**Calculated shear modulus, bulk modulus, mean nearest-neighbour distance and formation energy for crystals of 5 elements**

MACE-MPA-0 calculations with MACE were performed for 16 crystals of 5 elements, and the resulting shear modulus, bulk modulus, mean nearest-neighbour distance and formation energy are given in the table.

```
crystal         structure  shear modulus (GPa)  bulk modulus (GPa)  mean nearest-neighbour distance (Å)  formation energy (eV/atom)
NaLi2C3N3O3            Cm                    7               26.06                                 1.46                       -1.10
Si3GeC2S2O2            P1                   35               44.33                                 1.81                       -0.71
SiGeCSO                Cc                   32               45.93                                 1.82                       -0.55
Zn6Cd6TeSe2S9        P31m                   20               52.93                                 2.44                       -0.67
Zn4AsPH2O10            P1                   27               55.25                                 1.57                       -1.69
YCd4SbS2O2         P4/mmm                   19               58.40                                 2.47                       -0.85
Li4GeSn3N4O4           P1                   41               65.77                                 1.93                       -1.05
Sr6Li2SbAsO12         R-3                   51               93.53                                 2.12                       -2.51
Y2Ti4AgAuO12           Pm                   31              126.65                                 1.96                       -2.78
BaSrHfPbO6       P4_2/mmc                   75              135.40                                 2.27                       -2.66
ZnAl2In2CdO8         Imm2                   62              148.02                                 2.00                       -2.10
Mg2Sc2AlGaO8           Pm                   70              160.26                                 1.96                       -3.04
ScAl6Ga4InN12          P1                   93              164.41                                 1.92                       -1.02
ZrHfCo2Ni2Si4        C222                   90              174.50                                 2.38                       -0.78
HfSi2Ge3Sn2O16       Pmm2                  117              210.31                                 1.87                       -2.19
HfTi4RuC2N4            C2                  143              227.62                                 2.08                       -1.19
```

With 227.62 GPa, the bulk modulus of HfTi4RuC2N4 is the highest in the set. The lowest bulk modulus, 26.06 GPa, is calculated for NaLi2C3N3O3. A higher shear modulus is generally accompanied by a higher bulk modulus, although the trend is not strict. This tendency is not followed by Si3GeC2S2O2 and YCd4SbS2O2. Although the shear modulus of Si3GeC2S2O2 is higher (35 GPa against 19 GPa), its bulk modulus of 44.33 GPa is lower than the 58.40 GPa of YCd4SbS2O2. A similar exception is presented by SiGeCSO and Zn4AsPH2O10. For SiGeCSO, a higher shear modulus was calculated (32 GPa, compared with 27 GPa for Zn4AsPH2O10), but the bulk modulus obtained for SiGeCSO (45.93 GPa) is lower than that of Zn4AsPH2O10, which amounts to 55.25 GPa.

It is not shown by such calculations that all of these crystals can be produced, and several are known only from theory.